Calculations with LDA (VWN) in FLEUR MaX-R8.1 have now been completed for 10 crystals that contain sulfur, and the table presents the resulting band gaps. The structures used here were relaxed beforehand with PBEsol. The mean atomic mass is included for reference. It is obtained from the formula and does not depend on the calculations.

| crystal | structure | mean atomic mass (u) | band gap (eV) |
|---|---|---|---|
| NaBiS2 | I4_1/amd | 74 | 0.729 |
| Cd2Hg2Se3S | Pm | 112 | 0.000 |
| CdHg3TeS3 | P3m1 | 117 | 0.000 |
| NaInS2 | R-3m | 50 | 1.659 |
| Pb3Se2S | P-3m1 | 135 | 0.000 |
| Cd3Se2S | P3m1 | 88 | 0.388 |
| CaZn2Cd3S6 | P3m1 | 58 | 1.250 |
| CsLaS2 | R-3m | 84 | 2.274 |
| Cd3Hg2S5 | I-4m2 | 90 | 0.161 |
| CsBiS2 | R-3m | 102 | 1.166 |

A larger band gap is, for the most part, accompanied by a lower mean atomic mass. The comparison of CsLaS2 with CaZn2Cd3S6 runs against this tendency. Although the band gap of CsLaS2 is larger, at 2.274 eV compared with 1.250 eV, its mean atomic mass of 84 u is higher than the 58 u of CaZn2Cd3S6.

A similar departure is observed when CsBiS2 is compared with Cd3Se2S. The band gap is larger for CsBiS2 (1.166 eV) than for Cd3Se2S (0.388 eV), whereas the mean atomic mass of CsBiS2 (102 u) is higher than that of Cd3Se2S (88 u). The 3 crystals that contain mercury have a mean band gap of 0.054 eV, compared with 1.067 eV for the others.